Calculations with VASP at the PBEsol level yielded the minimum optical phonon frequency, bulk modulus and Young's modulus reported below for 20 crystals of space group P4/mmm.

| crystal | min. optical phonon at Γ (cm⁻¹) | bulk modulus (GPa) | Young's modulus (GPa) |
|---|---|---|---|
| Cd3SnTe4 | 20.88 | 54 | 63 |
| Mg2ZnPd | 98.40 | 77 | 92 |
| LuBi2ClO4 | 57.38 | 81 | 108 |
| Sc2GaCo | 130.94 | 101 | 128 |
| ZrZn2Ga | 122.08 | 115 | 183 |
| Ti3Cu2Mo | 97.16 | 151 | 122 |
| Ca2ZrSnO6 | -157.46 | 165 | 221 |
| Sr2ScTaO6 | -28.36 | 166 | 237 |
| Sr2ZrTiO6 | -251.74 | 174 | 260 |
| Ca2TiSnO6 | -214.22 | 175 | 241 |
| BaHf2PbO6 | -76.52 | 177 | 250 |
| Cu2AgRh | 37.04 | 178 | 120 |
| MgTaPt2 | 90.73 | 181 | 247 |
| LuGa2BiO6 | -190.13 | 197 | 255 |
| Sc5InN6 | 104.78 | 206 | 356 |
| LaScAl2O6 | -239.10 | 212 | 319 |
| AlMo3 | 153.79 | 225 | 209 |
| PtRu | 163.78 | 320 | 431 |
| CoRu2W | 123.21 | 329 | 444 |
| TaWC2 | 115.93 | 367 | 543 |

The Young's modulus and the bulk modulus tend to increase together, so that crystals whose Young's modulus is higher mostly show a higher bulk modulus. This trend does not hold for every pair, however. Of Sr2ZrTiO6 and AlMo3, Sr2ZrTiO6 has the higher Young's modulus (260 GPa against 209 GPa), yet its bulk modulus (174 GPa) is lower than that of AlMo3 (225 GPa). An additional exception appears for Ca2ZrSnO6 and Cu2AgRh, where the higher Young's modulus belongs to Ca2ZrSnO6 (221 GPa, as opposed to 120 GPa) even though the bulk modulus of Ca2ZrSnO6 is lower (165 GPa compared with 178 GPa). The highest bulk modulus in the table is found for TaWC2, at 367 GPa, and the lowest for Cd3SnTe4, at 54 GPa. Negative entries among the phonon frequencies in this table stand for imaginary modes, and their presence means that the corresponding structure is unstable in this form.